**The volume per atom, formation energy and Debye temperature of crystals that contain lead from calculations**

This table gives calculated volume per atom, formation energy and Debye temperature for 17 crystals that contain lead. All values come from PET-OMAD-S calculations that we run in UPET.

```
crystal      structure  volume per atom (Å³)  formation energy (eV/atom)  elastic Debye temperature (K)
Si4GePbN8          R3m                 9.688                       -0.43                            771
Mg3PbSe4         Pm-3m                22.815                       -0.98                            286
Cd3PbS4          Pm-3m                21.152                       -0.50                            262
Si2Ge2PbC           Cm                19.343                        0.31                            252
Pd8Ge4Sn3Pb         Cm                17.534                       -0.50                            249
La3PbS4          Pm-3m                24.851                       -1.70                            238
Sc2PbTe4          Pnma                29.455                       -0.96                            194
GePbTeSe           R3m                27.253                       -0.29                            193
Cd2Pb6Se5S3         Pm                25.769                       -0.52                            184
ZnPbTe2           R-3m                27.524                       -0.25                            166
BaGe2Pb           C2/m                27.429                       -0.30                            160
PbTe         rock salt                33.392                       -0.37                            159
SiPb2C              Cm                21.348                        0.63                            157
Ge4PbTe2Se3        R3m                24.738                       -0.22                            152
IrPb              R-3m                19.356                        0.61                            148
SiPb2             Imm2                33.151                        0.40                            140
Ge2Pb2C             Cm                23.090                        0.59                            131
```

- The highest Debye temperature we find is that of Si4GePbN8, 771 K, and the lowest Debye temperature is that of Ge2Pb2C, 131 K.
- The Debye temperature and the formation energy mostly move in opposite directions: a higher Debye temperature usually comes with a lower formation energy.
- Si4GePbN8 does not follow this trend. Its Debye temperature is higher than that of La3PbS4 (771 K against 238 K), but its formation energy is higher (-0.43 eV/atom against -1.70 eV/atom).
- We find a further exception in Si2Ge2PbC and Cd2Pb6Se5S3. Although Si2Ge2PbC has the higher Debye temperature (252 K for Si2Ge2PbC, 184 K for Cd2Pb6Se5S3), its formation energy of 0.31 eV/atom is higher than the -0.52 eV/atom of Cd2Pb6Se5S3.
- Averaged over the 4 crystals that contain silicon, the Debye temperature is 330 K. For the remaining crystals, the mean is 194 K.
- With a Debye temperature of 159 K for PbTe and 157 K for SiPb2C, the two crystals are almost equal in this respect, yet the formation energy is -0.37 eV/atom for PbTe and 0.63 eV/atom for SiPb2C.